# Computed ionisation energy and band gap of selected films with (11-20) faces

This file covers 7 films with (11-20) faces. Their ionisation energy and band gap are results of calculations with revTPSS in VASP 6.6.1, not measured values. The geometries used here were obtained from an earlier relaxation with PBEsol.

\begin{tabular}{lrrrr}
\hline
crystal & crystal structure & film & ionisation energy (eV) & band gap (eV) \\
\hline
Sn2TeSe(11-20) & R-3m & 8.7 Å & 4.527 & 0.58 \\
PbS(11-20) & NiAs type & 12.2 Å & 4.282 & 0.66 \\
Na4HgP2(11-20) & R-3m & 5.0 Å & 2.922 & 0.98 \\
Cd2PI(11-20) & P3m1 & 10.9 Å & 4.959 & 1.18 \\
SnPbSe2(11-20) & R-3m & 4.3 Å & 4.665 & 1.35 \\
Zn2TeS(11-20) & R3m & 6.1 Å & 5.527 & 1.80 \\
CaSb2O6(11-20) & P-31m & 5.3 Å & 7.319 & 2.10 \\
\hline
\end{tabular}

CaSb2O6(11-20) shows the largest band gap in the set, 2.10 eV, while Sn2TeSe(11-20) shows the smallest, 0.58 eV. As a tendency, the band gap is larger for crystals whose ionisation energy is higher. Sn2TeSe(11-20) and Na4HgP2(11-20) run against the tendency: with an ionisation energy of 4.527 eV against 2.922 eV, Sn2TeSe(11-20) has the higher ionisation energy, whereas its band gap, 0.58 eV against 0.98 eV, is smaller.